# Calculated layer spacing, electron affinity and interlayer binding energy of sheets that contain selenium

The layer spacing, electron affinity and interlayer binding energy of the 6 sheets that contain selenium in the following table are calculated values, obtained with r2SCAN+D3(BJ) as implemented in GPAW 26.7.0.

```
crystal                               form  layer spacing (Å)  electron affinity (eV)  binding energy of the two layers (J/m²)
Al2SeS          parallel, Se over a hollow               8.09                   3.962                                    0.237
GeSe2     turned 180°, Se over a deeper Se               6.15                   5.769                                    0.303
HfTeSe                parallel, Se over Hf               6.67                   4.817                                    0.286
Bi2TeSe2              parallel, Se over Te               9.97                   4.710                                    0.311
GaSe         turned 180°, Se over a hollow               8.02                   3.651                                    0.246
SnSe2              turned 180°, Se over Se               7.03                   5.307                                    0.167
```

The electron affinity ranges from 3.651 eV for GaSe up to 5.769 eV for GeSe2. There is a general tendency for the layer spacing to be smaller in crystals whose electron affinity is larger. Bi2TeSe2 and GaSe go against this: Bi2TeSe2 has the larger electron affinity of the two (4.710 eV against 3.651 eV), yet its layer spacing is larger (9.97 Å against 8.02 Å).